Crystals that contain rubidium: band gap and elastic constant C33

For 10 crystals that contain rubidium I computed the band gap and elastic constant C33 using PBEsol as implemented in the unnamed plane-wave code. The values are collected below.

\begin{tabular}{lrrr}
\hline
crystal & structure & band gap (eV) & C33 (GPa) \\
\hline
Rb3Cr2Cl9 & P6\_3/mmc & 1.53 & 25.05 \\
Rb2KTa3O9 & P3m1 & 2.19 & 285.71 \\
Rb4VGaF12 & P-3m1 & 1.24 & 13.47 \\
Rb2PdC2 & P-3m1 & 1.50 & 253.04 \\
Cs5RbI6 & P-3m1 & 3.88 & 13.23 \\
RbN2 & I4/mmm & 0.00 & 100.39 \\
Rb4PdPt & R-3m & 0.97 & 19.07 \\
RbTi2PC & P4mm & 0.00 & 58.96 \\
Rb2AgPdF6 & I4/mmm & 0.00 & 97.28 \\
RbGaTe2 & P6\_3/mmc & 0.00 & 62.77 \\
\hline
\end{tabular}

The elastic constant C33 hardly differs between Rb4VGaF12 (13.47 GPa) and Cs5RbI6 (13.23 GPa), while the band gap does, 1.24 eV against 3.88 eV. I see no clear relation between the elastic constant C33 and the band gap in this table. With PBEsol, the calculated band gaps usually come out smaller than the measured values.